Listed below are 14 point defects in crystals that contain zirconium and their maximum shift of a host atom and outward shift of the neighbours, each computed in VASP with PBEsol.

\begin{tabular}{lrrrr}
\hline
crystal & crystal structure & defect & max. shift of a host atom (Å) & mean outward shift of neighbours (Å) \\
\hline
ZrV2 & cubic Laves & V-on-Zr antisite, cell of 24 atoms & 0.09 & -0.072 \\
ZrNbO4 & P-4m2 & Zr-on-Nb antisite, cell of 24 atoms & 0.27 & 0.035 \\
ZrHfCN & P4/mmm & Zr vacancy, cell of 31 atoms & 0.10 & 0.091 \\
ZrNCl & – & N vacancy, sheet, cell of 23 atoms & 0.11 & 0.025 \\
ZrHf2TiO8 & Pm & O vacancy (next to 1 Hf and 2 Zr), cell of 23 atoms & 0.10 & -0.001 \\
ZrSiC2 & R3m & Si vacancy, cell of 27 atoms & 0.57 & 0.471 \\
BaSrZrTiO6 & F-43m & O vacancy, cell of 29 atoms & 0.11 & 0.100 \\
ZrTi3N4 & Pm-3m & Zr-on-Ti antisite, cell of 32 atoms & 0.06 & 0.056 \\
ZrTi3O8 & Cm & O vacancy (site 5 of 8), cell of 35 atoms & 0.41 & 0.229 \\
ZrHfO4 & P2\_1/m & Hf-on-Zr antisite, cell of 24 atoms & 0.02 & -0.015 \\
ZrTiN2 & R-3m & Zr vacancy, cell of 27 atoms & 0.13 & 0.037 \\
ZrHf & WC type & Hf vacancy, +3\% biaxial strain in the (0001) plane, cell of 35 atoms & 0.04 & -0.019 \\
Li2ZrTeO6 & R3 & Zr vacancy, cell of 39 atoms & 0.96 & 0.140 \\
Zr2HfN3 & P-3m1 & Hf vacancy, cell of 23 atoms & 0.11 & 0.107 \\
\hline
\end{tabular}

Of the crystals listed, the Zr vacancy in Li2ZrTeO6 has the largest maximum shift of a host atom, 0.96 Å, and the Hf-on-Zr antisite in ZrHfO4 has the smallest maximum shift of a host atom, 0.02 Å. A broad positive relation between maximum shift of a host atom and outward shift of the neighbours is observed: a larger maximum shift of a host atom mostly goes with a larger outward shift of the neighbours. Compare the Zr-on-Nb antisite in ZrNbO4 and the Zr vacancy in ZrHfCN: the maximum shift of a host atom is larger for the Zr-on-Nb antisite in ZrNbO4 (0.27 Å against 0.10 Å), whereas the outward shift of the neighbours of the Zr-on-Nb antisite in ZrNbO4 is smaller (0.035 Å against 0.091 Å). This does not follow the tendency.